Computed density of states near the Fermi level and volume per atom of crystals of two elements

This memo covers 6 crystals of two elements. For each one the table gives density of states near the Fermi level and volume per atom, as calculated with TPSS in VASP.

```
crystal   structure  DOS within 0.2 eV of the Fermi level (states/eV per atom)  volume per atom (Å³)
Y6O           P-31m                                                        1.4                  27.2
GeH        P4_2/mmc                                                        0.3                  12.1
VSi2         P6_222                                                        0.6                  12.5
MgPt          P2_13                                                        0.4                  16.3
YMg       CsCl type                                                        1.3                  27.2
MnZn3    Cu3Au type                                                        0.6                  13.2
```

In most cases a larger volume per atom goes along with a higher density of states near the Fermi level. The trend breaks for MgPt and VSi2. With 16.3 Å³ against 12.5 Å³, the volume per atom of MgPt is larger, while its density of states near the Fermi level of 0.4 states/eV per atom is lower than the 0.6 states/eV per atom of VSi2. Of all the crystals listed, Y6O has the highest density of states near the Fermi level (1.4 states/eV per atom) and GeH the lowest (0.3 states/eV per atom).